**Calculated band gap, density, density of states near the Fermi level and mean nearest-neighbour distance for crystals that contain lanthanum**

In this section we look at 9 crystals that contain lanthanum, whose band gap, density, density of states near the Fermi level and mean nearest-neighbour distance were calculated with r2SCAN in VASP and are given in the table below.

\begin{tabular}{lrrrrr}
\hline
crystal & structure & band gap (eV) & density (g/cm³) & DOS within 0.2 eV of the Fermi level (states/eV per atom) & mean nearest-neighbour distance (Å) \\
\hline
LaPd2Sb2 & P4/nmm & 0.0 & 8.61 & 0.347 & 2.80 \\
LaN2 & fluorite & 0.0 & 5.61 & 1.383 & 2.52 \\
SrLaGa8 & C2/m & 0.0 & 6.31 & 0.262 & 2.71 \\
Ca7La & P-6m2 & 0.0 & 2.04 & 1.439 & 3.89 \\
La2Mg3Cd5 & Amm2 & 0.0 & 5.86 & 0.610 & 2.93 \\
LaFe2Si2 & I4/mmm & 0.0 & 6.27 & 0.574 & 2.45 \\
LaMgGe & I4\_1md & 0.0 & 5.04 & 0.695 & 2.86 \\
LaCr2B6 & Immm & 0.0 & 5.95 & 0.429 & 1.99 \\
LaAg & CsCl type & 0.0 & 7.38 & 0.835 & 3.30 \\
\hline
\end{tabular}

In the table, LaPd2Sb2 has the highest density and Ca7La the lowest, with values of 8.61 g/cm³ and 2.04 g/cm³ respectively. We can see a general tendency here: where the density is higher, the density of states near the Fermi level is mostly lower. The tendency does not hold for LaAg and LaCr2B6. With a higher density (7.38 g/cm³ against 5.95 g/cm³), LaAg still has a higher density of states near the Fermi level (0.835 states/eV per atom against 0.429 states/eV per atom).